Table of effective electron mass and band gap for crystals of space group Cm

With LDA in VASP 6.6.1, we calculate the effective electron mass and band gap of 6 crystals of space group Cm and list them below. PBEsol supplies the relaxed structures on which these calculations rest. Band gaps calculated with LDA are usually smaller than measured ones.

```
crystal	electron mass (mₑ)	band gap (eV)
Al3GaO6	0.36	3.85
AlInO3	0.26	2.05
ScAl3B2N6	1.99	1.47
MgZn3Hg2S6	0.13	0.81
Si9Ge	0.26	0.46
Al2In6SbAsP6	0.06	0.43
```

Crystals with a larger effective electron mass mostly have a larger band gap as well. Compare ScAl3B2N6 and Al3GaO6. The effective electron mass of ScAl3B2N6 is larger, 1.99 mₑ against 0.36 mₑ, but its band gap is smaller: 1.47 eV against 3.85 eV.